For 15 crystals of space group Pm that contain nitrogen, the formation energy, maximum zone-centre phonon frequency without LO shift and volume per atom were obtained from SevenNet-l3i5 calculations in SevenNet 0.13.0 and are collected in the following table. The synthesizability of these crystals cannot be inferred from calculations of this kind, and a number of them exist only on paper.

```json
[
  {"crystal": "YSc6GaN8", "formation energy (eV/atom)": -1.646, "max. phonon at Γ, no LO shift (cm⁻¹)": 664.99, "volume per atom (Å³)": 11.81},
  {"crystal": "Zr4Nb2CN5", "formation energy (eV/atom)": -1.365, "max. phonon at Γ, no LO shift (cm⁻¹)": 603.55, "volume per atom (Å³)": 11.98},
  {"crystal": "Zr2HfTiN2", "formation energy (eV/atom)": -1.268, "max. phonon at Γ, no LO shift (cm⁻¹)": 489.41, "volume per atom (Å³)": 15.22},
  {"crystal": "Sc2AlGaN4", "formation energy (eV/atom)": -1.266, "max. phonon at Γ, no LO shift (cm⁻¹)": 686.31, "volume per atom (Å³)": 12.80},
  {"crystal": "Hf4V2C3N3", "formation energy (eV/atom)": -1.161, "max. phonon at Γ, no LO shift (cm⁻¹)": 713.51, "volume per atom (Å³)": 11.07},
  {"crystal": "HfSi5N8", "formation energy (eV/atom)": -1.091, "max. phonon at Γ, no LO shift (cm⁻¹)": 1048.51, "volume per atom (Å³)": 11.67},
  {"crystal": "ZrSi5N8", "formation energy (eV/atom)": -1.038, "max. phonon at Γ, no LO shift (cm⁻¹)": 1049.17, "volume per atom (Å³)": 11.78},
  {"crystal": "Hf4W2C3N3", "formation energy (eV/atom)": -0.934, "max. phonon at Γ, no LO shift (cm⁻¹)": 636.31, "volume per atom (Å³)": 11.54},
  {"crystal": "Mg3Zn3W2N8", "formation energy (eV/atom)": -0.604, "max. phonon at Γ, no LO shift (cm⁻¹)": 834.66, "volume per atom (Å³)": 12.99},
  {"crystal": "YGa2BN4", "formation energy (eV/atom)": -0.544, "max. phonon at Γ, no LO shift (cm⁻¹)": 1020.44, "volume per atom (Å³)": 11.90},
  {"crystal": "V2W3C2N3", "formation energy (eV/atom)": -0.519, "max. phonon at Γ, no LO shift (cm⁻¹)": 715.97, "volume per atom (Å³)": 9.89},
  {"crystal": "V2WCN2", "formation energy (eV/atom)": -0.507, "max. phonon at Γ, no LO shift (cm⁻¹)": 724.63, "volume per atom (Å³)": 10.07},
  {"crystal": "Nb2WCN2", "formation energy (eV/atom)": -0.489, "max. phonon at Γ, no LO shift (cm⁻¹)": 699.25, "volume per atom (Å³)": 11.63},
  {"crystal": "AlGaSb2N4", "formation energy (eV/atom)": -0.179, "max. phonon at Γ, no LO shift (cm⁻¹)": 720.32, "volume per atom (Å³)": 14.99},
  {"crystal": "Ga3InAs2N2", "formation energy (eV/atom)": -0.083, "max. phonon at Γ, no LO shift (cm⁻¹)": 400.29, "volume per atom (Å³)": 18.17}
]
```

Among the crystals considered, Ga3InAs2N2 has the highest formation energy, at −0.083 eV/atom, while the lowest formation energy, −1.646 eV/atom, is obtained for YSc6GaN8. For the crystals in the table, the formation energy gives no clear indication of the maximum zone-centre phonon frequency without LO shift. When the crystals are grouped, the 3 that contain zirconium show a mean formation energy of −1.224 eV/atom, while the remainder show −0.752 eV/atom.